Results: density, Young's modulus and mean nearest-neighbour distance of crystals that contain indium

In the table, 9 crystals that contain indium are listed together with their density, Young's modulus and mean nearest-neighbour distance, obtained from SevenNet-0 calculations performed in SevenNet.

| crystal | structure | density (g/cm³) | Young's modulus (GPa) | mean nearest-neighbour distance (Å) |
|---|---|---|---|---|
| Al2Ga3InAs4N2 | Cm | 5.00 | 60.1 | 2.16 |
| NbInO4 | P2/c | 5.95 | 139.0 | 1.98 |
| In6PN5 | Cm | 6.22 | 88.1 | 2.22 |
| AlGaIn6N8 | Cm | 6.31 | 149.3 | 2.05 |
| AlInB4As2P4 | P-4m2 | 4.06 | 93.9 | 2.09 |
| Al4GaInN6 | P3m1 | 4.46 | 233.1 | 1.93 |
| Al2In2Sb2PN | P3m1 | 4.68 | 29.1 | 2.33 |
| GaIn2Sb2As | P3m1 | 5.33 | 35.6 | 2.70 |
| ScIn3O6 | R-3 | 6.21 | 150.8 | 2.13 |

Of the crystals listed, Al4GaInN6 has the highest Young's modulus, 233.1 GPa, and Al2In2Sb2PN has the lowest Young's modulus, 29.1 GPa. When the crystals are compared in pairs, the one with the higher Young's modulus usually has the smaller mean nearest-neighbour distance. Compare ScIn3O6 and NbInO4: the Young's modulus is higher for ScIn3O6 (150.8 GPa against 139.0 GPa), whereas the mean nearest-neighbour distance of ScIn3O6 is larger (2.13 Å against 1.98 Å). This does not follow the tendency. Averaged over the 3 crystals that contain arsenic, the Young's modulus is 63.2 GPa. For the remaining crystals the mean is 131.6 GPa.